**Films with (0001) faces: net spin moment per atom and density of states near the Fermi level**

For each of 9 films with (0001) faces, the table shows the net spin moment per atom and density of states near the Fermi level. These figures were computed with WC, using FLEUR. The structures were relaxed with a different method, PBEsol, before these calculations.

| crystal | crystal structure | film | net moment per atom (μB) | DOS within 0.2 eV of the Fermi level (states/eV per atom) |
|---|---|---|---|---|
| VSi2(0001) | P6_422 | 12.6 Å | 0.1 | 0.63 |
| Ti6AlPb(0001) | – | 10 Å, Al at the surface | 0.3 | 1.34 |
| Co3Mo(0001) | P6_3/mmc | 8.1 Å | 0.3 | 1.06 |
| CoIr2(0001) | CdI2 type | 19.1 Å | 0.5 | 1.26 |
| Ni(0001) | hcp | 12.1 Å | 0.6 | 1.98 |
| Pr2O3(0001) | P-3m1 | 5.9 Å | 0.8 | 2.00 |
| CoNi3(0001) | P6_3/mmc | 8.0 Å | 0.9 | 1.39 |
| Co3Ir2(0001) | – | 10 Å, Ir at the surface | 1.0 | 1.12 |
| Co(0001) | P6_3/mmc | 4.0 Å | 1.7 | 0.77 |

At one end of the density of states near the Fermi level column stands Pr2O3(0001) with 2.00 states/eV per atom. At the other end stands VSi2(0001) with 0.63 states/eV per atom. Knowing the net spin moment per atom of a crystal here says little about its density of states near the Fermi level.